All 9 crystals of space group R-3m that contain nickel in the table were calculated in Quantum ESPRESSO with PBEsol, and the c-axis Drude plasma energy and lattice parameter a given are the resulting values.

\begin{tabular}{lrr}
\hline
crystal & c-axis Drude plasma energy (eV) & a (Å) \\
\hline
AlNi & 7.864 & 2.6977 \\
NiIr & 7.408 & 2.6402 \\
NiRu & 6.817 & 2.6041 \\
NiPt & 6.175 & 2.6772 \\
Al3Ni & 6.010 & 2.8241 \\
NiCu3 & 5.956 & 2.4939 \\
FeNi & 5.623 & 2.4720 \\
NiCu & 4.752 & 2.4697 \\
AlNiCu2 & 4.630 & 2.6033 \\
\hline
\end{tabular}

- Crystals with a larger lattice parameter a mostly show a higher c-axis Drude plasma energy as well, with some exceptions.
- One exception is Al3Ni against NiIr: Al3Ni has the larger lattice parameter a (2.8241 Å against 2.6402 Å), yet its c-axis Drude plasma energy is lower, at 6.010 eV compared with 7.408 eV.
- Of the crystals in the table, 3 contain copper. Their mean c-axis Drude plasma energy is 5.113 eV, while that of the others is 6.649 eV.